# Crystals that contain gallium: effective hole mass and band gap

For 17 crystals that contain gallium, the effective hole mass and band gap were calculated with r2SCAN using GPAW, and the results are collected in the table below. Prior to these calculations, all structures had been relaxed using PBEsol. Unlike the other columns, the mean atomic mass is taken from the formula rather than from the calculations.

```
crystal             mean atomic mass (u)  hole mass (mₑ)  band gap (eV)
Y2AlGa3In2O12 (R3)                    42           1.944            3.3
Al2GaInO6 (P-3m1)                     33           1.494            3.4
Sc2GaBN4 (Pm)                         28           1.085            2.3
Al2GaN3 (Immm)                        28           0.728            3.4
NbGaC2 (P6_3mc)                       47           0.662            0.4
GaIn2N3 (P-3m1)                       57           0.603            0.9
AlGa2N3 (I-4m2)                       35           0.526            3.1
Ga2CdS4 (I-4)                         54           0.521            2.8
Ga2Sb2As3P (Pm)                       80           0.448            1.0
Ga2HgS4 (I-4)                         67           0.433            2.2
Al2Ga2InAs3P2 (Pm)                    59           0.252            1.3
AlGa2As2P (P1)                        58           0.209            1.7
AlGa7SbAs5P2 (Pm)                     67           0.177            0.7
AlGa2Sb3 (I-4m2)                      89           0.116            0.8
AlGa7Sb3As5 (Pm)                      78           0.110            0.6
AlGaIn2Sb4 (I-42m)                   102           0.090            0.6
Ga3In2As5 (C2)                        81           0.089            0.6
```

There is a general tendency for the effective hole mass to be smaller where the mean atomic mass is higher, although the pattern is not strict. An exception is Y2AlGa3In2O12 compared with Al2GaN3: although the mean atomic mass of Y2AlGa3In2O12 is higher (42 u against 28 u), its effective hole mass is larger (1.944 mₑ against 0.728 mₑ). The 6 crystals that contain arsenic have a mean effective hole mass of 0.214 mₑ, against 0.746 mₑ for the rest.